Survey of films with (001) faces: mean nearest-neighbour distance and surface energy

For 20 films with (001) faces, the mean nearest-neighbour distance and surface energy were calculated with PET-MAD-S 1.6+D3(BJ), using UPET. The table collects the results.

\begin{tabular}{lrrrr}
\hline
crystal & crystal structure & film & mean nearest-neighbour distance (Å) & surface energy (J/m²) \\
\hline
ZrHfO4(001) & P2\_1 & 10.5 Å & 2.0233 & 3.1 \\
RuSi(001) & P2\_13 & 4.7 Å & 2.3995 & 2.6 \\
RuGe(001) & P2\_13 & 7.2 Å & 2.4810 & 2.3 \\
RuP3(001) & P-1 & 18.1 Å & 2.2189 & 2.0 \\
LiAlO2(001) & P4\_12\_12 & 6.3 Å & 1.7321 & 2.0 \\
ScN(001) & rock salt & 18.0 Å & 2.2078 & 1.8 \\
Al4GeO8(001) & C2/m & 7.6 Å & 1.7770 & 1.8 \\
MgNb2S4(001) & Pnnm & 5.0 Å & 2.3918 & 1.7 \\
ZrS2(001) & P2\_1/c & 9.3 Å & 2.4580 & 1.1 \\
SrSi2(001) & P4\_332 & 6.6 Å & 2.6410 & 1.0 \\
Sr2TiO4(001) & I4/mmm & 18.8 Å & 2.1181 & 0.9 \\
TiO2(001) & C2/m & 19.0 Å & 1.8463 & 0.8 \\
CaS(001) & rock salt & 5.6 Å & 2.7913 & 0.7 \\
AlBiO3(001) & C2/m & 13.5 Å & 1.9675 & 0.6 \\
ThS2(001) & Pnma & 4.3 Å & 2.7955 & 0.5 \\
Li2TiF6(001) & P4\_2/mnm & 17.8 Å & 1.8853 & 0.5 \\
BaTiS4(001) & C2/c & 11.1 Å & 2.3130 & 0.4 \\
KF(001) & rock salt & 10.6 Å & 2.6342 & 0.3 \\
NaBr(001) & rock salt & 8.9 Å & 2.9189 & 0.3 \\
KClO4(001) & Pnma & 7.3 Å & 1.6693 & 0.2 \\
\hline
\end{tabular}

No clear connection between the mean nearest-neighbour distance and the surface energy appears among these crystals. Among the 3 crystals that contain ruthenium, the mean surface energy is 2.3 J/m². The other crystals give a mean of 1.0 J/m². The highest surface energy belongs to ZrHfO4(001) (3.1 J/m²), the lowest surface energy to KClO4(001) (0.2 J/m²). Nearly the same mean nearest-neighbour distance does not mean the same surface energy, as RuGe(001) (2.4810 Å, 2.3 J/m²) and ZrS2(001) (2.4580 Å, 1.1 J/m²) show.